Computed defect formation energy and outward shift of the neighbours for a set of point defects in crystals that contain hafnium

The table below lists the defect formation energy and outward shift of the neighbours of 11 point defects in crystals that contain hafnium. All values were calculated with MACE-MPA-0 in MACE 0.3.16.

| crystal | crystal structure | defect | defect formation energy (eV) | mean outward shift of neighbours (Å) |
|---|---|---|---|---|
| HfGeO4 | I4_1/a | O vacancy, cell of 23 atoms | 4.2 | -0.3 |
| Ba3HfNb2O9 | P4/mmm | O vacancy (site 4 of 4), cell of 29 atoms | 5.8 | 0.0 |
| ZrHf2GeO8 | P2/m | Zr-on-Hf antisite, cell of 24 atoms | 0.7 | 0.0 |
| Hf5Ga3 | P6_3/mcm | Hf-on-Ga antisite, cell of 32 atoms | 3.0 | 0.0 |
| HfSn3O8 | P2/m | O vacancy (site 2 of 4), cell of 23 atoms | 4.2 | 0.0 |
| HfTi2CN2 | Imm2 | Hf vacancy, cell of 29 atoms | 4.9 | 0.1 |
| Zr3HfO8 | Amm2 | O vacancy (site 4 of 6), cell of 23 atoms | 6.0 | 0.1 |
| Hf4TiN5 | R-3m | Hf vacancy (site 2 of 2), cell of 29 atoms | 2.4 | 0.1 |
| CeHfO4 | C2/c | Ce-on-Hf antisite, cell of 24 atoms | 0.7 | 0.1 |
| Sr2HfSnO6 | I4/m | Sr vacancy, cell of 29 atoms | 8.1 | 0.1 |
| BaHfAs2 | R-3m | As vacancy, cell of 27 atoms | 2.3 | 0.3 |

If we compare defect formation energy and outward shift of the neighbours, no consistent pattern emerges in this set.

The defect energies below are for neutral defects, with atoms exchanged with the pure elements.